### Worked example: minimum direct gap and formation energy of crystals that contain oxygen

Consider the following 11 crystals that contain oxygen. Their minimum direct gap and formation energy were calculated using GPAW 26.7.0 at the PBEsol level, and the results are given in the table. The mean atomic mass is simply worked out from the formula, and so stands apart from the calculated values.

| crystal | structure | mean atomic mass (u) | minimum direct gap (eV) | formation energy (eV/atom) |
|---|---|---|---|---|
| WSO6 | P4mm | 39 | 1.4 | -1.3649 |
| BaSr2Sn3O9 | P4/mmm | 54 | 1.9 | -2.2927 |
| ScTaSn2O6 | Pmm2 | 56 | 2.1 | -2.3606 |
| Ta2Cd2O7 | Fd-3m | 64 | 2.4 | -2.2592 |
| ZrHfPb2O6 | Pm | 78 | 2.8 | -2.5492 |
| Ta2Pb3O8 | C2 | 85 | 3.0 | -2.0078 |
| Ca2TiSnO6 | I4/m | 34 | 3.2 | -2.7439 |
| NbAsO5 | P4/nmm | 35 | 3.3 | -1.9478 |
| Sc2ZnSiO6 | P2_1/c | 28 | 4.3 | -2.8982 |
| Zr2HfGeO8 | I-42m | 47 | 4.3 | -3.1075 |
| Mg2TiO4 | P-3m1 | 23 | 4.4 | -2.8370 |

Crystals with a higher formation energy tend, on the whole, to have a smaller minimum direct gap. Compare NbAsO5 with ScTaSn2O6: NbAsO5 has the higher formation energy, -1.9478 eV/atom as against -2.3606 eV/atom, and yet its minimum direct gap (3.3 eV) is larger than that of ScTaSn2O6 (2.1 eV). At one end of the range of formation energies stands WSO6, with -1.3649 eV/atom. At the other end is Zr2HfGeO8, with -3.1075 eV/atom.